Here are 15 films that contain oxygen. For each one we give the ionisation energy, minimum direct gap and electron affinity, calculated with HSE06 in Quantum ESPRESSO 7.5. The crystal structures were relaxed beforehand with a different method, r2SCAN.

```
crystal        crystal structure    film  ionisation energy (eV)  minimum direct gap (eV)  electron affinity (eV)
TiO2(010)                   Pbca   9.2 Å                   9.027                    4.107                    4.92
CaMoO4(001)               I4_1/a   5.7 Å                   8.451                    5.115                    3.34
CaSO4(001)                  Cmcm  14.0 Å                   8.358                    7.851                    1.13
LaVO4(110)              I4_1/amd   5.3 Å                   8.165                    4.840                    3.33
SiO2(001)                 rutile   6.7 Å                   8.007                    4.361                    3.67
Al2O3(11-20)                 R3m   6.0 Å                   7.729                    5.783                    1.97
TiSiO4(010)               Pmc2_1  15.3 Å                   7.582                    4.717                    2.87
La2O3(0001)                P-3m1   6.2 Å                   6.480                    5.178                    1.41
YScO3(010)                P2_1/m   3.7 Å                   6.186                    4.858                    1.44
LiScO2(001)             P4_12_12   6.6 Å                   5.884                    4.511                    1.37
ZrTiO4(001)                 P2_1  15.3 Å                   4.694                    3.422                    1.27
LaCuSO(100)               P4/nmm   7.9 Å                   4.593                    2.882                    1.84
Sr2PdO3(010)                Immm   7.9 Å                   4.194                    1.533                    2.66
BaO(001)               rock salt   8.4 Å                   3.837                    3.039                    0.90
SrZrO2(11-20)                R3m   5.5 Å                   2.722                    0.298                    2.42
```

Of all crystals here, CaSO4(001) has the largest minimum direct gap: 7.851 eV. SrZrO2(11-20) has the smallest minimum direct gap: 0.298 eV. Compare the minimum direct gap with the ionisation energy. On the whole, a larger minimum direct gap comes with a higher ionisation energy. Take La2O3(0001) and TiO2(010). The minimum direct gap of La2O3(0001) is larger, 5.178 eV against 4.107 eV. But its ionisation energy is lower, 6.480 eV against 9.027 eV. YScO3(010) against SiO2(001) breaks the tendency too. The minimum direct gap is 4.858 eV for YScO3(010) and 4.361 eV for SiO2(001), so YScO3(010) has the larger minimum direct gap. Even so, YScO3(010) has the lower ionisation energy, with 6.186 eV against 8.007 eV.